### Calculated mean nearest-neighbour distance and surface energy of films that contain indium

Using VASP with PBE, I obtained mean nearest-neighbour distance and surface energy for 10 films that contain indium. These are listed in the table.

```
crystal           crystal structure    film  mean nearest-neighbour distance (Å)  surface energy (J/m²)
AgInTe2(100)                P-42_1m  14.7 Å                                 2.73                   -0.1
ScInCu2O4(11-20)              P-3m1   8.3 Å                                 1.91                    0.9
Al3In(0001)                P6_3/mmc   5.1 Å                                 2.91                    0.4
ZnIn2(101)                   I4/mcm   8.7 Å                                 2.88                    0.4
Sc3AlIn2N6(100)                C2/m   6.8 Å                                 2.16                    0.7
AlIn2As3(100)                 I-4m2   8.5 Å                                 2.57                    0.5
ScInN2(11-20)                  R-3m   8.2 Å                                 2.19                    2.0
MgIn2N2(11-20)                 R-3m  10.0 Å                                 2.17                    1.1
AlInPt(110)            half-Heusler   4.4 Å                                 2.53                    0.9
GaInTe2(11-20)                 R-3m   8.6 Å                                 2.90                    0.2
```

In most cases a higher surface energy goes along with a smaller mean nearest-neighbour distance. This does not hold for Al3In(0001) and AgInTe2(100). Although Al3In(0001) has the higher surface energy (0.4 J/m² against -0.1 J/m²), its mean nearest-neighbour distance of 2.91 Å is larger than that of AgInTe2(100), 2.73 Å.

Another exception concerns ScInN2(11-20) and ScInCu2O4(11-20): ScInN2(11-20) has the higher surface energy (2.0 J/m² against 0.9 J/m²), yet its mean nearest-neighbour distance is larger than that of ScInCu2O4(11-20) (2.19 Å against 1.91 Å). Of all the crystals, ScInN2(11-20) has the highest surface energy, at 2.0 J/m², and AgInTe2(100) has the lowest, at -0.1 J/m².